# Calculated mean nearest-neighbour distance, formation energy and density of crystals of space group P4/mmm

The table gives mean nearest-neighbour distance, formation energy and density for 16 crystals of space group P4/mmm, calculated with PBE in VASP 6.6.1. The mean atomic mass comes from the formula, not from the calculations.

| crystal | mean atomic mass (u) | mean nearest-neighbour distance (Å) | formation energy (eV/atom) | density (g/cm³) |
|---|---|---|---|---|
| Sr2HfNbO6 | 54.3 | 2.21 | -3.097 | 6.532 |
| KGdMo2O6 | 48.4 | 2.13 | -2.246 | 6.433 |
| LiBiS2 | 70.0 | 2.72 | -0.667 | 5.316 |
| GePb3Te2S2 | 126.7 | 3.02 | -0.288 | 7.059 |
| Ba2YTi3O8 | 45.4 | 2.14 | -3.027 | 5.730 |
| HfCrCN | 64.1 | 2.19 | -0.728 | 9.933 |
| Li3La | 39.9 | 3.16 | 0.272 | 2.470 |
| HfTaSiC | 99.9 | 2.45 | -0.198 | 11.114 |
| Ba2VAlO6 | 44.9 | 2.10 | -2.680 | 5.982 |
| Ba2NbFeO6 | 51.9 | 2.16 | -2.498 | 6.238 |
| LiInO2 | 38.4 | 2.03 | -1.354 | 6.009 |
| Y2TiAlO6 | 34.9 | 2.03 | -3.065 | 5.247 |
| LiNiO2 | 24.4 | 1.92 | -1.148 | 5.029 |
| GeSiC2 | 31.2 | 2.12 | 0.920 | 5.446 |
| Hg2Sn2Te3Se | 137.5 | 3.05 | -0.168 | 7.703 |
| HfTi2PbS6 | 67.4 | 2.54 | -0.723 | 5.552 |

Of the crystals listed, HfTaSiC has the highest density (11.114 g/cm³). The lowest belongs to Li3La (2.470 g/cm³). A higher density tends to go with a higher mean atomic mass, though not in every case.

KGdMo2O6 and LiBiS2 are an exception. The density of KGdMo2O6, 6.433 g/cm³, exceeds that of LiBiS2, 5.316 g/cm³, yet the mean atomic mass of KGdMo2O6 is lower: 48.4 u against 70.0 u. Volume per atom explains it. For LiBiS2 it is 21.9 Å³, for KGdMo2O6 only 12.5 Å³. Since density is mean atomic mass divided by this volume, LiBiS2 ends up less dense even with its heavier atoms. Likewise for Ba2NbFeO6 and HfTi2PbS6. The density of Ba2NbFeO6 is higher (6.238 g/cm³ against 5.552 g/cm³), but its mean atomic mass is lower (51.9 u against 67.4 u). Why is HfTi2PbS6 less dense than Ba2NbFeO6 when its atoms are heavier? They take up more room, at 20.2 Å³ per atom against 13.8 Å³. Density is mean atomic mass over volume per atom, and here the volume wins. Among the crystals, the 3 that contain carbon average 8.831 g/cm³ in density. The others average 5.792 g/cm³.